Table of band gap and mean nearest-neighbour distance for crystals of space group P6_422

The table lists the band gap and mean nearest-neighbour distance of 6 crystals of space group P6_422. All values were calculated with LAK in VASP.

| crystal | band gap (eV) | mean nearest-neighbour distance (Å) |
|---|---|---|
| TaIr2 | 0.0 | 2.6998 |
| TaRu2 | 0.0 | 2.6765 |
| SnO2 | 2.6 | 1.9361 |
| GeO2 | 3.9 | 1.7350 |
| SiO2 | 6.0 | 1.6061 |
| CO2 | 7.1 | 1.3910 |

The table shows a trend. Where the band gap is larger, the mean nearest-neighbour distance is mostly smaller.